We calculated the interlayer binding energy, band gap and density of states near the Fermi level of 12 sheets that contain selenium with PBE+D3(BJ), using GPAW. The results are collected in the table.

```
crystal                       form  binding energy of the two layers (J/m²)  band gap (eV)  DOS within 0.2 eV of the Fermi level (states/eV per atom)
InAuSe2       parallel, Au over Se                                     0.36           0.00                                                       0.16
SnTeSe        parallel, Te over Se                                     0.23           0.00                                                       0.41
TaSe2      turned 180°, Se over Se                                     0.38           0.00                                                       0.80
TiSeS       turned 180°, S over Se                                     0.35           0.00                                                       0.24
HfTeSe     turned 180°, Te over Hf                                     0.39           0.00                                                       0.22
TaSeS       turned 180°, Se over S                                     0.38           0.00                                                       0.80
GeSe2      turned 180°, Se over Se                                     0.23           0.00                                                       0.30
NbTeSe     turned 180°, Se over Te                                     0.41           0.00                                                       1.03
NiPtSe2       parallel, Se over Ni                                     0.63           0.00                                                       0.63
GaSbTeSe2  turned 180°, Se over Se                                     0.44           0.00                                                       0.15
NbSe2      turned 180°, Se over Se                                     0.40           0.00                                                       0.89
ZrTeSe        parallel, Se over Zr                                     0.41           0.00                                                       0.25
```

Sorting the crystals by density of states near the Fermi level does not bring the interlayer binding energy into any recognisable order.